## Films that contain iron: surface energy and mean nearest-neighbour distance

The surface energy and mean nearest-neighbour distance in this table came from MEAM calculations run in LAMMPS, one for each of the 11 films that contain iron.

| crystal | crystal structure | film | surface energy (J/m²) | mean nearest-neighbour distance (Å) |
|---|---|---|---|---|
| FePt(101) | P4/mmm | 4.4 Å | 2.3 | 2.532 |
| AlFe3(111) | Cu3Au type | 4.2 Å | 1.9 | 2.510 |
| Mn2FeNi(110) | P4/mmm | 4.0 Å | 1.5 | 2.494 |
| FeCo2(0001) | CdI2 type | 18.5 Å | 1.9 | 2.494 |
| FeNi3(111) | Cu3Au type | 6.1 Å | 1.9 | 2.483 |
| MnFe2Ni9(0001) | P-3m1 | 6.1 Å | 1.8 | 2.480 |
| MnFe6(100) | C2/m | 13.3 Å | 2.5 | 2.466 |
| FeCoNi2(110) | Pmm2 | 6.1 Å | 1.8 | 2.464 |
| FeCo4(001) | Immm | 6.3 Å | 2.1 | 2.428 |
| MnFeCoNi(110) | P4mm | 6.1 Å | 1.8 | 2.411 |
| Fe3Co(010) | Cmmm | 4.0 Å | 2.3 | 2.398 |

Knowing the surface energy of a crystal in this set told us little about its mean nearest-neighbour distance. Of all the crystals, FePt(101) had the largest mean nearest-neighbour distance, 2.532 Å, and Fe3Co(010) had the smallest mean nearest-neighbour distance, 2.398 Å.